This table contains 11 point defects in crystals that contain sulfur together with their maximum gap near the Fermi level, change in volume per atom and distance to the site's neighbours. None of the values were taken from elsewhere, since I calculated all of them with r2SCAN in VASP 6.6.1.

| crystal | crystal structure | defect | max. gap near the Fermi level (eV) | change in volume (%) | mean distance to neighbours (Å) |
|---|---|---|---|---|---|
| ZnS | P6_3mc | 25% In | 0.8 | 10.5 | 2.667 |
| Mg3Se2S | I-4m2 | 25% Sb | 1.8 | 4.7 | 2.759 |
| ZnCdSeS | P3m1 | I-doped, cell of 36 atoms | 1.1 | 4.0 | 2.948 |
| SiS2 | P2_1/c | Bi-doped, cell of 36 atoms | 2.0 | 3.9 | 2.613 |
| BaZrS3 | Pnma | 25% Bi | 1.1 | 2.9 | 2.696 |
| MgCd2S3 | Pmn2_1 | 8.33% Sb | 1.0 | 2.6 | 2.750 |
| Mg2SeS | R3m | In-doped, cell of 28 atoms | 2.0 | 2.0 | 2.724 |
| Cu2ZnSnS4 | I-42m | Ag-doped, cell of 32 atoms | 0.4 | 1.1 | 2.487 |
| KLaSiS4 | P2_1/m | 6.25% Cl | 3.1 | 0.5 | 2.262 |
| PtS | P4_2/mmc | 6.25% P | 0.7 | 0.1 | 2.295 |
| Cd3HgSe2S2 | Pmm2 | P-doped, cell of 32 atoms | 0.7 | −0.2 | 2.485 |

The distance to the site's neighbours ranges from 2.262 Å for KLaSiS4 with 6.25% Cl to 2.948 Å for I-doped ZnCdSeS. As far as I can see, the distance to the site's neighbours tends to be larger where the change in volume per atom is larger, with some exceptions. An example that breaks the pattern is ZnS with 25% In compared with MgCd2S3 with 8.33% Sb. Its change in volume per atom (10.5 %) is larger than that of MgCd2S3 with 8.33% Sb (2.6 %), and still its distance to the site's neighbours (2.667 Å) is smaller than the 2.750 Å of MgCd2S3 with 8.33% Sb. For the 4 crystals that contain selenium, I got a mean distance to the site's neighbours of 2.729 Å, compared with 2.539 Å for all other crystals in the table.